# Data on density and volume per atom for crystals of space group Cm

This table contains calculated density and volume per atom for 13 crystals of space group Cm. Method: PET-OMat-S+D3(BJ). Program: UPET. The mean atomic mass derives from the composition alone and was not part of the calculations.

| crystal | density (g/cm³) | volume per atom (Å³) | mean atomic mass (u) |
|---|---|---|---|
| In6Te4Se3S2 | 5.6 | 29.413 | 100.0 |
| W4Te3Se5 | 9.6 | 21.825 | 126.1 |
| TiZnWO6 | 6.0 | 11.993 | 43.7 |
| Mg3HgSe2S2 | 4.1 | 24.826 | 61.9 |
| Y2Sc3Al3N8 | 4.7 | 11.224 | 31.6 |
| In6Te2Se3S | 5.4 | 30.909 | 101.1 |
| Cs3Bi7Se12 | 6.5 | 32.812 | 127.7 |
| W3TeS5 | 8.2 | 19.001 | 93.3 |
| ScAl3N4 | 3.3 | 11.292 | 22.7 |
| AlGaO3 | 4.8 | 10.115 | 28.9 |
| BiSb3Te6 | 6.9 | 32.424 | 134.0 |
| Sc2GaIn3N6 | 6.9 | 11.760 | 49.0 |
| Mg4TeSe3 | 3.5 | 27.517 | 57.7 |

The largest volume per atom in the table belongs to Cs3Bi7Se12 (32.812 Å³), the smallest volume per atom to AlGaO3 (10.115 Å³). A larger volume per atom mostly goes with a higher mean atomic mass in this set. The tendency does not hold in every case. Compare In6Te4Se3S2 and W4Te3Se5: the former has the larger volume per atom (29.413 Å³ against 21.825 Å³), but its mean atomic mass is lower (100.0 u against 126.1 u). Averaged over the 3 crystals that contain aluminium, the volume per atom is 10.877 Å³. Over the others it is 24.248 Å³.